For each of 19 crystals of space group P2_13, the volume per atom, formation energy and net spin moment per atom were calculated with PBE using VASP 6.6.1 and are given in the table below.

| crystal | volume per atom (Å³) | formation energy (eV/atom) | net moment per atom (μB) |
|---|---|---|---|
| LaCoP | 18.84 | -1.010 | 0.00 |
| BaNiP | 21.42 | -0.830 | 0.00 |
| BaNiAs | 23.55 | -0.753 | 0.00 |
| SrNiAs | 21.86 | -0.749 | 0.00 |
| BaCoP | 20.92 | -0.700 | 0.00 |
| MnSi | 11.52 | -0.481 | 0.49 |
| CrSi | 12.11 | -0.287 | 0.21 |
| BaCoGe | 23.92 | -0.270 | 0.01 |
| Fe3NiSi | 11.35 | -0.256 | 1.38 |
| NiSbP | 16.93 | -0.237 | 0.00 |
| AlNi3Cu | 11.64 | -0.202 | 0.00 |
| AlNi3Au | 13.16 | -0.130 | 0.00 |
| MnGe | 13.47 | -0.130 | 1.00 |
| FeGe | 12.69 | -0.097 | 0.52 |
| AlCoCu3 | 12.32 | -0.075 | 0.06 |
| BaMnSi | 26.01 | -0.054 | 1.07 |
| MnGa | 14.17 | -0.033 | 1.37 |
| GaCo3Cu | 11.88 | 0.097 | 0.80 |
| MnPb | 21.63 | 0.478 | 1.79 |

Of all entries, MnPb has the highest formation energy (0.478 eV/atom). The lowest belongs to LaCoP (-1.010 eV/atom). The formation energy and the net spin moment per atom tend to rise together. Where the formation energy is higher, the net spin moment per atom is mostly larger. Compare AlNi3Au and MnSi. The formation energy is -0.130 eV/atom for AlNi3Au and -0.481 eV/atom for MnSi, and the net spin moment per atom is 0.00 μB for AlNi3Au and 0.49 μB for MnSi. The crystal with the higher formation energy thus has the smaller net spin moment per atom, against the tendency. For the 4 crystals that contain phosphorus, the mean formation energy is -0.694 eV/atom, compared with -0.196 eV/atom for the others.

PBE tends to overestimate volumes slightly. The densities are therefore slightly too low.